The 8 point defects in crystals that contain lithium in the table below were calculated with AM05 in SIESTA 5.4.2, and for each we give the maximum shift of a host atom and defect formation energy.

```
crystal	crystal structure	defect	max. shift of a host atom (Å)	defect formation energy (eV)
Li4In2CdPd	R3m	Cd-on-Li antisite (site 2 of 4), cell of 32 atoms	0.058	0.1
LiMgSb	half-Heusler	Li vacancy, cell of 47 atoms	0.589	0.2
Cs2LiSbCl6	P4/mmm	H interstitial, cell of 31 atoms	0.498	0.5
LiHg	CsCl type	H interstitial, cell of 33 atoms	0.289	0.6
LiMgAs	half-Heusler	Li interstitial, cell of 25 atoms	0.095	0.6
LiAl	I4_1/amd	Al vacancy, −0.75% biaxial strain in the (001) plane, cell of 31 atoms	0.346	0.9
Li6SbAs	R-3m	As vacancy, cell of 31 atoms	0.137	3.8
Li6BrClO2	P4/mmm	Li vacancy (2-fold site), cell of 29 atoms	0.117	3.9
```

At the top end of the maximum shift of a host atom values sits the Li vacancy in LiMgSb with 0.589 Å. At the bottom end is the Cd-on-Li antisite in Li4In2CdPd with 0.058 Å. In this table, the maximum shift of a host atom shows no clear dependence on the defect formation energy. Averaged over the 3 crystals that contain antimony, the maximum shift of a host atom is 0.408 Å. For the remaining crystals it is 0.181 Å.

We treat the defects as neutral and take their energies with respect to exchanging atoms with the pure elements.